**Calculated transverse speed of sound and volume per atom of crystals that contain nickel**

Here you will find 7 crystals that contain nickel, each with its transverse speed of sound and volume per atom. None of these values are measured. They come from PET-OMat-S calculations run in UPET.

\begin{tabular}{lrrr}
\hline
crystal & structure & transverse speed of sound (km/s) & volume per atom (Å³) \\
\hline
Ni3Ag2Ru5 & Cmmm & 2.67 & 13.6 \\
Al3Fe2Ni3 & Amm2 & 3.15 & 11.8 \\
CdNi2Au2Ge & P-6m2 & 1.22 & 15.5 \\
CoNi4Cu5 & P-6m2 & 2.80 & 11.2 \\
CoNi2B3 & Cmcm & 3.98 & 7.9 \\
Al2NiAg & R3m & 2.54 & 15.0 \\
Ni5PdSn2 & Pmm2 & 2.29 & 13.6 \\
\hline
\end{tabular}

The transverse speed of sound and the volume per atom mostly move in opposite directions: a higher transverse speed of sound usually comes with a smaller volume per atom. Compare Al3Fe2Ni3 with CoNi4Cu5. Although Al3Fe2Ni3 has the higher transverse speed of sound (3.15 km/s, against 2.80 km/s), its volume per atom of 11.8 Å³ is larger than the 11.2 Å³ of CoNi4Cu5. The highest transverse speed of sound here is that of CoNi2B3, 3.98 km/s, and the lowest is that of CdNi2Au2Ge, 1.22 km/s.